Computed distance to the site's neighbours, substitution energy and change in volume per atom of selected point defects in crystals that contain sulfur

The table lists the distance to the site's neighbours, substitution energy and change in volume per atom of 13 point defects in crystals that contain sulfur, as calculated at the LDA level with SIESTA.

| crystal | crystal structure | defect | mean distance to neighbours (Å) | substitution energy (eV) | change in volume (%) |
|---|---|---|---|---|---|
| ZrMoS4 | P-6m2 | Ti-doped, cell of 24 atoms | 2.410 | 0.1 | −1.93 |
| TaMoSe2S2 | P3m1 | P-doped, cell of 24 atoms | 2.421 | 2.3 | −0.04 |
| Sb4Te5S | P1 | Cl-doped, cell of 30 atoms | 2.911 | −0.6 | −0.46 |
| CdS | wurtzite | P-doped, +0.75% biaxial strain in the (0001) plane, cell of 36 atoms | 2.491 | 2.6 | 0.02 |
| W2TeSe2S | P3m1 | Br-doped, cell of 24 atoms | 2.632 | 0.8 | 0.10 |
| CdHgTeS | R3m | Ag-doped, cell of 28 atoms | 2.631 | 1.2 | −1.09 |
| VW2MoS8 | Pmm2 | Re-doped, cell of 24 atoms | 2.383 | 1.0 | −1.77 |
| WMoTeS3 | P3m1 | P-doped, cell of 24 atoms | 2.435 | 1.7 | −0.64 |
| Mo2Te3S | P3m1 | Sb-doped, cell of 24 atoms | 2.718 | 2.0 | 2.22 |
| CdHgS2 | R3m | Al-doped, cell of 28 atoms | 2.296 | −0.7 | −0.46 |
| HfNbS4 | P2/m | Sb-doped, cell of 24 atoms | 2.624 | 3.0 | 4.20 |
| WS2 | P6_3/mmc | Ir-doped, cell of 24 atoms | 2.434 | 4.1 | 0.46 |
| HgS | zinc blende | Li-doped, cell of 32 atoms | 2.354 | −1.2 | −2.11 |

The change in volume per atom ranges from −2.11 % for Li-doped HgS to 4.20 % for Sb-doped HfNbS4. A tendency is observed for the substitution energy to be higher where the change in volume per atom is larger. Not every pair fits. For Al-doped CdHgS2 the change in volume per atom is −0.46 % and the substitution energy is −0.7 eV. For Re-doped VW2MoS8 they are −1.77 % and 1.0 eV. The substitution energy of Al-doped CdHgS2 is lower, although its change in volume per atom is larger.

Neutral defects are considered, with energies referred to exchange of atoms with the pure elements.